Data brief on crystals of space group R32: density, elastic constant C44 and elastic constant C12

I ran MACE-MPA-0 calculations in MACE on 9 crystals of space group R32, and the table below collects their density, elastic constant C44 and elastic constant C12. Mean atomic masses come from the chemical formulas and are not part of the computed results.

| crystal | density (g/cm³) | mean atomic mass (u) | C44 (GPa) | C12 (GPa) |
|---|---|---|---|---|
| CrSbO3 | 5.8 | 44 | 16 | 162.6 |
| AlGaSe3 | 5.1 | 67 | 17 | 59.5 |
| Pd5Sn | 11.1 | 108 | 30 | 139.0 |
| LaCr2BO6 | 5.2 | 35 | 32 | 145.7 |
| LuYS3 | 4.9 | 72 | 33 | 59.2 |
| CrBiO3 | 7.6 | 62 | 41 | 142.9 |
| LiAgBi2O6 | 7.7 | 63 | 44 | 99.4 |
| YGaO3 | 5.5 | 41 | 54 | 128.4 |
| YAl2InO6 | 5.7 | 35 | 86 | 621.7 |

I see a tendency for a higher mean atomic mass to go with a lower elastic constant C12. It is not without exceptions. I note an exception in Pd5Sn and AlGaSe3. The mean atomic mass is 108 u for Pd5Sn and 67 u for AlGaSe3, and the elastic constant C12 is 139.0 GPa and 59.5 GPa, so the elastic constant C12 of Pd5Sn is higher. The highest elastic constant C12 in the table belongs to YAl2InO6, at 621.7 GPa, and the lowest to LuYS3, at 59.2 GPa.